Computed values of density and volume per atom for crystals that contain tin

The table lists the density and volume per atom of 20 crystals that contain tin, calculated with PBE in Quantum ESPRESSO 7.5. Mean atomic masses are given by the formula of each crystal and are not calculated results.

| crystal | density (g/cm³) | mean atomic mass (u) | volume per atom (Å³) |
|---|---|---|---|
| Sr2ZrSnO6 (Fm-3m) | 5.6 | 48.12 | 14.2 |
| HfW2SnO10 (Cm) | 7.0 | 58.92 | 13.9 |
| La2Au2SnAs (P-6m2) | 9.3 | 144.23 | 25.6 |
| MgSnO3 (I4/mcm) | 5.2 | 38.20 | 12.2 |
| NiCuSn2 (Pnnm) | 8.2 | 89.91 | 18.3 |
| ZrSnPb2O6 (Fm-3m) | 8.4 | 72.03 | 14.3 |
| Ba2TiSnO6 (P4/mmm) | 6.5 | 53.72 | 13.7 |
| SiGe4Sn3 (P-43m) | 5.0 | 84.34 | 27.8 |
| SnPbSe2 (R-3m) | 7.0 | 120.96 | 28.8 |
| ZrTiSn2O6 (P4mm) | 5.5 | 47.25 | 14.3 |
| CuSnP2 (I-42d) | 4.7 | 61.05 | 21.6 |
| IrSn2 (fluorite) | 10.7 | 143.21 | 22.2 |
| Ge2SnO6 (C222) | 3.5 | 40.00 | 18.8 |
| Sn4Te3Se (Pm-3m) | 6.2 | 117.08 | 31.6 |
| Hf2TiSnO8 (P2) | 6.6 | 54.30 | 13.7 |
| HfPtSn (half-Heusler) | 12.6 | 164.09 | 21.7 |
| GeSn4Te4Se (R3m) | 6.1 | 113.68 | 31.1 |
| AuPdSn2 (P-3m1) | 10.2 | 135.20 | 22.0 |
| PdSn2Pb2 (P2/c) | 9.4 | 151.65 | 26.8 |
| SnPb2Se4 (Ama2) | 6.5 | 121.28 | 31.0 |

On the whole, a higher mean atomic mass goes with a higher density. SnPb2Se4 and ZrSnPb2O6 depart from this pattern. The mean atomic mass is higher for SnPb2Se4 (121.28 u) than for ZrSnPb2O6 (72.03 u), yet the density of SnPb2Se4, at 6.5 g/cm³, is lower than the 8.4 g/cm³ found for ZrSnPb2O6. That SnPb2Se4 is less dense than ZrSnPb2O6 although its atoms are heavier is explained by the space they occupy. Each atom of SnPb2Se4 takes 31.0 Å³, each atom of ZrSnPb2O6 only 14.3 Å³. Among the crystals, 3 contain germanium. Their densities average 4.9 g/cm³, those of the others 7.6 g/cm³. The calculations say nothing about whether each of these crystals can be made. Some of them have so far existed only on paper.